For 11 crystals that contain selenium, the table gives the band gaps. The calculations used LDA as implemented in SIESTA. The structures used here had been relaxed with r2SCAN. The mean atomic mass needs no calculation. It follows from the formula.

| crystal | band gap (eV) | mean atomic mass (u) |
|---|---|---|
| KFeSe2 (C2/c) | 0.320 | 63 |
| NiCuSe2 (P3m1) | 0.000 | 70 |
| ZnCdSeS (Pmc2_1) | 0.945 | 72 |
| Nb5Se3S (Cm) | 0.000 | 82 |
| ZnCd2Se3 (I-4m2) | 0.523 | 88 |
| CoCu2PbSe4 (I-42m) | 0.000 | 89 |
| GaAgHg2Se3S (Cm) | 0.000 | 106 |
| InTlSe2 (I4/mcm) | 0.568 | 119 |
| W5Se8 (C2/m) | 0.000 | 119 |
| CdPbTeSe (R3m) | 0.767 | 132 |
| TlBiSe2 (I4/mcm) | 0.145 | 143 |

Across the table, the band gap does not predict the mean atomic mass in any clear way. The 3 crystals that contain cadmium have a mean band gap of 0.745 eV. The others have a mean of 0.129 eV.

The band gaps here come from LDA, which usually gives values smaller than measured ones.